# Table of computed outward shift of the neighbours and maximum gap near the Fermi level for sulfur vacancies

The table below lists the outward shift of the neighbours and maximum gap near the Fermi level of 10 sulfur vacancies. All values were calculated with PBEsol in VASP.

| crystal | crystal structure | defect | mean outward shift of neighbours (Å) | max. gap near the Fermi level (eV) |
|---|---|---|---|---|
| Zn6Te2SeS3 | Pmm2 | S vacancy (site 1 of 3), cell of 23 atoms | 0.027 | 1.19 |
| MgSc2S4 | spinel | S vacancy, cell of 27 atoms | −0.121 | 1.04 |
| Sb2TeSeS | – | S vacancy, sheet, cell of 34 atoms | −0.043 | 0.46 |
| Cd2SeS | R3m | S vacancy (site 1 of 2), cell of 31 atoms | −0.215 | 0.96 |
| MgCdHgS3 | P3m1 | S vacancy (next to 1 Cd and 3 Mg), cell of 23 atoms | −0.190 | 0.98 |
| ZrS2 | – | S vacancy, sheet, cell of 35 atoms | 0.394 | 1.20 |
| Mg3ZnS4 | Cmmm | S vacancy (next to 4 Mg and 2 Zn), cell of 31 atoms | −0.173 | 1.11 |
| ZnHgSeS | R3m | S vacancy, cell of 27 atoms | −0.037 | 0.31 |
| Hg4SeS3 | P-43m | S vacancy, cell of 31 atoms | −0.077 | 0.46 |
| CdBiS2Br | C2/m | S vacancy (4-fold site), cell of 29 atoms | −0.116 | 0.99 |

Among the crystals in the table, the S vacancy in ZrS2 has the largest maximum gap near the Fermi level, at 1.20 eV, and the S vacancy in ZnHgSeS has the smallest maximum gap near the Fermi level, at 0.31 eV. Within this table, the outward shift of the neighbours and the maximum gap near the Fermi level show no clear relation to each other. On average, the maximum gap near the Fermi level is 0.58 eV for the 3 crystals that contain mercury and 0.99 eV for the others.